# Calculated change in volume per atom and substitution energy of point defects in crystals that contain copper

Here we give the change in volume per atom and substitution energy of 13 point defects in crystals that contain copper. The values come from PET-OMat-S calculations in UPET.

| crystal | crystal structure | defect | change in volume (%) | substitution energy (eV) |
|---|---|---|---|---|
| Cu2ZnSnS4 | I-42m | Pd-doped, cell of 32 atoms | -1.55 | 1.54 |
| NiCu6Pt | P4/mmm | Fe-doped, cell of 32 atoms | -0.87 | 1.27 |
| Al4Cu3 | C2/m | Cd-doped, cell of 35 atoms | 1.22 | 0.61 |
| Cu2GeS3 | Imm2 | Bi-doped, cell of 30 atoms | 2.54 | 0.56 |
| Al3Cu | P-3m1 | Ge-doped, cell of 36 atoms | 0.50 | 0.46 |
| Ni3Cu3Sn2 | Pmm2 | Ag-doped, cell of 32 atoms | 1.48 | 0.45 |
| MgCu3Se2S2 | P3m1 | Ga-doped, cell of 32 atoms | -0.67 | 0.44 |
| ZnCu2GeS4 | I-42m | Cd-doped, cell of 40 atoms | 1.29 | 0.38 |
| CuAu | P4/mmm | Ag-doped, cell of 32 atoms | 1.36 | 0.23 |
| Cu2AgSn | Pmn2_1 | In-doped, cell of 32 atoms | -0.41 | -0.05 |
| ScInCu2O4 | P2/m | Zn-doped, cell of 32 atoms | 0.16 | -0.16 |
| Cu2GeSe3 | Imm2 | In-doped, cell of 30 atoms | 1.07 | -0.67 |
| Cu3PSe4 | Pmn2_1 | Si-doped, cell of 32 atoms | 0.04 | -1.24 |

The substitution energy ranges from -1.24 eV for Si-doped Cu3PSe4 to 1.54 eV for Pd-doped Cu2ZnSnS4. We see no clear link between the substitution energy and the change in volume per atom in these data. The substitution energy averages -0.49 eV over the 3 crystals that contain selenium. Over the other crystals it averages 0.53 eV.